## Crystals that contain titanium: calculated Drude plasma energy and product of resistivity and mean free path

The table lists 8 crystals that contain titanium with their Drude plasma energy and product of resistivity and mean free path, calculated with r2SCAN in the unnamed code.

```
crystal   structure  Drude plasma energy (eV)  resistivity × mean free path (×10⁻¹⁶ Ω m²)
YTiGa        P4/nmm                     2.645                                      18.787
TiMoGe         P3m1                     3.208                                      18.762
TiAlCuIr      F-43m                     3.915                                      10.622
TiWC2         P-4m2                     4.878                                      11.641
Ti2AlCu      I4/mmm                     4.989                                       7.624
TiVC            R3m                     4.282                                       9.144
ZrTiGe       I4/mmm                     4.078                                      13.788
TiTaW2         P4mm                     6.383                                       6.156
```

Among these crystals, YTiGa has the lowest Drude plasma energy, 2.645 eV, while that of TiTaW2 is highest, 6.383 eV. The Drude plasma energy and the product of resistivity and mean free path tend to move in opposite directions: a higher Drude plasma energy usually means a smaller product of resistivity and mean free path. TiWC2 and TiAlCuIr go against this tendency: TiWC2 has the higher Drude plasma energy (4.878 eV against 3.915 eV), yet its product of resistivity and mean free path, 11.641 ×10⁻¹⁶ Ω m², is larger than that of TiAlCuIr, 10.622 ×10⁻¹⁶ Ω m².